Listed here are 10 films that contain boron together with their surface energy and mean nearest-neighbour distance, each obtained from a PBEsol calculation in GPAW 26.7.0.

<table>
<tr><th>crystal</th><th>crystal structure</th><th>film</th><th>surface energy (J/m²)</th><th>mean nearest-neighbour distance (Å)</th></tr>
<tr><td>W2B(101)</td><td>I4/mcm</td><td>7.2 Å</td><td>3.695</td><td>2.2825</td></tr>
<tr><td>GaBSb2(11-20)</td><td>R3m</td><td>6.0 Å</td><td>0.465</td><td>2.2331</td></tr>
<tr><td>Ga2BSb2As(100)</td><td>Imm2</td><td>4.0 Å</td><td>0.451</td><td>2.2254</td></tr>
<tr><td>GaBAs2(11-20)</td><td>R3m</td><td>5.5 Å</td><td>0.701</td><td>2.1538</td></tr>
<tr><td>YB2(11-20)</td><td>P6/mmm</td><td>11.5 Å</td><td>2.273</td><td>2.0591</td></tr>
<tr><td>LuB2(11-20)</td><td>P6/mmm</td><td>6.4 Å</td><td>2.871</td><td>1.9912</td></tr>
<tr><td>BP(110)</td><td>zinc blende</td><td>4.8 Å</td><td>2.219</td><td>1.9225</td></tr>
<tr><td>CaB6(110)</td><td>Pm-3m</td><td>8.8 Å</td><td>3.113</td><td>1.8455</td></tr>
<tr><td>FeB2(100)</td><td>Pnma</td><td>9.6 Å</td><td>3.137</td><td>1.8041</td></tr>
<tr><td>YB2C2(101)</td><td>P4/mbm</td><td>10.2 Å</td><td>2.123</td><td>1.7078</td></tr>
</table>

Among these crystals, W2B(101) has the largest mean nearest-neighbour distance, at 2.2825 Å, and YB2C2(101) the smallest, at 1.7078 Å. In this table, the surface energy and the mean nearest-neighbour distance show no clear relation to each other.